# Computed gap between filled and empty levels and maximum atomic spin moment across point defects in crystals that contain oxygen

The table below lists the gap between filled and empty levels and maximum atomic spin moment of 14 point defects in crystals that contain oxygen, all calculated with MS2 in VASP. The structures themselves come from an earlier relaxation with r2SCAN.

| crystal | crystal structure | defect | gap between filled and empty levels (eV) | max. spin moment of an atom (μB) |
|---|---|---|---|---|
| LiVMnO4 | Cmcm | 12.5% N | 0.000 | 3.996 |
| MgCr4CoO8 | F-43m | 6.25% N | 0.429 | 2.857 |
| Hf2SiGeO8 | I-4 | Hf vacancy (site 1 of 2), cell of 23 atoms | 0.316 | 0.624 |
| LaY2Sc3O9 | Cm | Ca-doped, cell of 30 atoms | 0.428 | 0.529 |
| ScAlO3 | R3c | 25% Zr | 0.000 | 0.516 |
| LaTiNO2 | I2_12_12_1 | 25% Cl | 0.000 | 0.483 |
| CdHClO | P6_3mc | S-doped, cell of 32 atoms | 0.000 | 0.441 |
| TiGeO4 | I4_1/a | Nb-doped, cell of 24 atoms | 0.000 | 0.427 |
| LaNbO4 | I4_1/a | Nb interstitial, cell of 25 atoms | 0.473 | 0.370 |
| MgZn2CdO4 | Amm2 | Ag-doped, cell of 32 atoms | 0.507 | 0.340 |
| Na4SeSO8 | F222 | Na interstitial, cell of 29 atoms | 1.301 | 0.289 |
| Zn2Sn3O8 | P6_3mc | P-doped, cell of 26 atoms | 0.000 | 0.280 |
| CaCO3 | R-3c | Ca vacancy, cell of 39 atoms | 0.000 | 0.148 |
| Ba2H3NO6 | P-62m | K-doped, cell of 24 atoms | 0.000 | 0.132 |

Looking at maximum atomic spin moment alone, LiVMnO4 with 12.5% N leads with 3.996 μB, and K-doped Ba2H3NO6 trails with 0.132 μB. Set side by side, the gaps between filled and empty levels and maximum atomic spin moments in the table do not follow each other in any obvious way. With a gap between filled and empty levels of 0.429 eV against 0.428 eV, MgCr4CoO8 with 6.25% N and Ca-doped LaY2Sc3O9 are close in that respect. Their maximum atomic spin moments are not, at 2.857 μB and 0.529 μB.